Below you will find 16 crystals that contain phosphorus. Their volume per atom and Young's modulus were calculated with SevenNet-l3i5, and SevenNet 0.13.0 was the program used. Keep in mind that the mean atomic mass needs no calculation of this kind, since the formula already fixes it.

```
crystal	volume per atom (Å³)	mean atomic mass (u)	Young's modulus (GPa)
Li2TaPO6 (P4/m)	9.7	32.18	295.07
B5As4P (R3m)	13.6	38.47	164.12
Al5As3P2 (R3m)	22.3	42.16	90.40
AlIn2B2P5 (Cm)	17.4	43.31	84.55
Al8Sb3AsP4 (R3m)	24.5	48.75	76.02
Mn3Ni3GeP2 (P-6)	11.9	52.83	160.72
AlGa3In2P6 (P3m1)	22.6	54.30	90.01
Na4Zn4Sb2AsP (I4mm)	22.4	58.57	29.96
AlGaIn3P5 (Cm)	24.1	59.60	92.95
NbP (rock salt)	16.4	61.94	105.29
CdAuP3 (C2/m)	20.6	80.46	37.61
Al2In2Sb3P (Pmm2)	30.4	84.98	52.43
Lu3In2P5 (C2/m)	21.2	90.94	82.33
Ta2WMoP4 (P3m1)	15.3	95.70	263.11
In3Sb2P (Pmm2)	33.0	103.16	46.14
In4Sb3P (P-4m2)	34.0	106.94	41.86
```

One trend stands out: when the volume per atom is larger, the Young's modulus is in most cases lower. Not every pair follows it. Compare AlGaIn3P5 and CdAuP3: the volume per atom of AlGaIn3P5 is 24.1 Å³, that of CdAuP3 is 20.6 Å³, but for the Young's modulus we find 92.95 GPa for AlGaIn3P5 and 37.61 GPa for CdAuP3, so the Young's modulus of AlGaIn3P5 is higher. Looking down the column, Li2TaPO6 has the highest Young's modulus in the table (295.07 GPa), while Na4Zn4Sb2AsP has the lowest (29.96 GPa).